Results for crystals that contain tungsten: shear modulus and Debye temperature

The shear modulus and Debye temperature given here for 10 crystals that contain tungsten were obtained by calculation, with MACE-MPA-0 as the method and MACE as the code.

| crystal | shear modulus (GPa) | elastic Debye temperature (K) |
|---|---|---|
| Hf2WMoO10 (Pm) | 12.6 | 196.7 |
| Ti2CuW2 (Cm) | 61.4 | 311.4 |
| TaCrWC (P3m1) | 69.9 | 322.8 |
| MnW (CsCl type) | 73.4 | 313.8 |
| Zr2TiWSi4 (Pm) | 90.3 | 477.0 |
| VCrWN3 (P3m1) | 127.0 | 567.6 |
| PtIrRuW (Pmm2) | 153.2 | 386.3 |
| WMoSi4 (P4/nmm) | 189.0 | 671.2 |
| WB4 (Immm) | 193.1 | 753.9 |
| W2MoSi6 (C2/m) | 193.4 | 654.3 |

Of the crystals in the table, W2MoSi6 has the highest shear modulus, at 193.4 GPa, and Hf2WMoO10 the lowest shear modulus, at 12.6 GPa. Comparing the columns shows that a higher shear modulus mostly accompanies a higher Debye temperature, even if the pattern has exceptions.

One exception is TaCrWC compared with MnW. Although the Debye temperature of TaCrWC is higher, at 322.8 K against 313.8 K, its shear modulus of 69.9 GPa is lower than the 73.4 GPa of MnW. The 3 crystals that contain silicon have a mean shear modulus of 157.6 GPa, while the remaining crystals average 98.7 GPa.